**Distance to the site's neighbours and change in volume per atom across a set of point defects in crystals that contain magnesium**

The unnamed code was used with PBE to calculate distance to the site's neighbours and change in volume per atom. The calculations cover 17 point defects in crystals that contain magnesium. The table below gives the results.

| crystal | crystal structure | defect | mean distance to neighbours (Å) | change in volume (%) |
|---|---|---|---|---|
| Mg3BN3 | P6_3/mmc | Si-doped, cell of 56 atoms | 1.654 | 1.19 |
| MgZnW2O8 | P2 | P-doped, cell of 24 atoms | 1.766 | 14.92 |
| MgZnO2 | Cmmm | Al-doped, +1.6% biaxial strain in the (001) plane, cell of 32 atoms | 1.819 | -0.07 |
| Mg3Zn5O8 | Cm | Ga-doped, cell of 32 atoms | 1.911 | 0.87 |
| MgNi3C | Pm-3m | B-doped, cell of 35 atoms | 1.957 | 0.60 |
| Mg2Zn3O5 | Imm2 | 10% N | 2.013 | 0.79 |
| ScAlMgO4 | R3m | Cd-doped, cell of 28 atoms | 2.132 | 4.22 |
| Mg2CdO3 | P-3m1 | N-doped, cell of 24 atoms | 2.261 | 0.71 |
| Mg2ZnO3 | Immm | 6.67% As | 2.407 | 8.27 |
| MgZnCdTe3 | P3m1 | B-doped, cell of 24 atoms | 2.430 | -2.37 |
| MgZn5S6 | Cm | Ga-doped, cell of 36 atoms | 2.440 | 1.28 |
| Mg4TeSe3 | R3m | As-doped, −3% biaxial strain in the (0001) plane, cell of 32 atoms | 2.556 | 0.70 |
| Mg3TeS2 | P3m1 | Al-doped, cell of 24 atoms | 2.573 | -0.36 |
| Mg2ZnSe2S | I-4m2 | 11.1% As | 2.674 | 1.15 |
| MgS | rock salt | Se-doped, cell of 32 atoms | 2.679 | 1.04 |
| MgIn3 | I4/mmm | Cd-doped, cell of 36 atoms | 3.266 | -0.35 |
| Mg2InSn | Cmmm | 6.25% Pb | 3.329 | 1.80 |

The distance to the site's neighbours is largest for Mg2InSn with 6.25% Pb (3.329 Å) and smallest for Si-doped Mg3BN3 (1.654 Å). In this table, the change in volume per atom and the distance to the site's neighbours show no clear relation. The 7 crystals that contain oxygen have a mean distance to the site's neighbours of 2.044 Å. The other crystals have a mean distance to the site's neighbours of 2.556 Å.